The mean nearest-neighbour distance and density of crystals of space group I4/mmm that contain antimony

The calculations cover 14 crystals of space group I4/mmm that contain antimony. They were run with r2SCAN+rVV10 in the unnamed code. The table collects the resulting mean nearest-neighbour distance and density. Note the difference in origin: the mean atomic mass is set by the formula, while the other values are calculated.

| crystal | mean nearest-neighbour distance (Å) | density (g/cm³) | mean atomic mass (u) |
|---|---|---|---|
| BaMnSb2 | 3.06 | 5.94 | 108.9 |
| Sr2CaCu2Sb2O8 | 2.10 | 5.64 | 47.6 |
| InCu4Sn2Sb | 2.67 | 7.86 | 91.0 |
| Ni4CuSn2Sb | 2.48 | 8.41 | 82.2 |
| GaNi4Sn2Sb | 2.49 | 8.24 | 83.0 |
| InAu4Sn2Sb | 2.80 | 11.60 | 157.7 |
| Ni4AgSn2Sb | 2.55 | 8.62 | 87.7 |
| Nb5SbO6 | 2.09 | 7.19 | 56.9 |
| NbSb5O6 | 2.19 | 6.77 | 66.5 |
| PrNi2Sb2 | 2.67 | 8.27 | 100.4 |
| InNi4Sn2Sb | 2.59 | 8.42 | 88.6 |
| InAg4Sn2Sb | 2.83 | 8.12 | 113.2 |
| Sr2CaZn2Sb2O8 | 2.11 | 5.58 | 47.8 |
| InPd4Sn2Sb | 2.72 | 9.18 | 112.5 |

- The mean nearest-neighbour distance and the mean atomic mass tend to go together. A larger mean nearest-neighbour distance mostly comes with a higher mean atomic mass.
- BaMnSb2 and InAu4Sn2Sb do not fit the tendency. BaMnSb2 has a larger mean nearest-neighbour distance (3.06 Å, against 2.80 Å for InAu4Sn2Sb). Its mean atomic mass is lower all the same (108.9 u, against 157.7 u).
- Down one group, in the series InCu4Sn2Sb 2.67 Å, InAg4Sn2Sb 2.83 Å, InAu4Sn2Sb 2.80 Å, the mean nearest-neighbour distance does not follow a single direction.
- The mean nearest-neighbour distance of InAu4Sn2Sb is 2.80 Å, and that of InAg4Sn2Sb is 2.83 Å. These are close. The mean atomic mass is not: 157.7 u for InAu4Sn2Sb, 113.2 u for InAg4Sn2Sb.
- The range of the mean nearest-neighbour distance runs from 2.09 Å for Nb5SbO6 to 3.06 Å for BaMnSb2.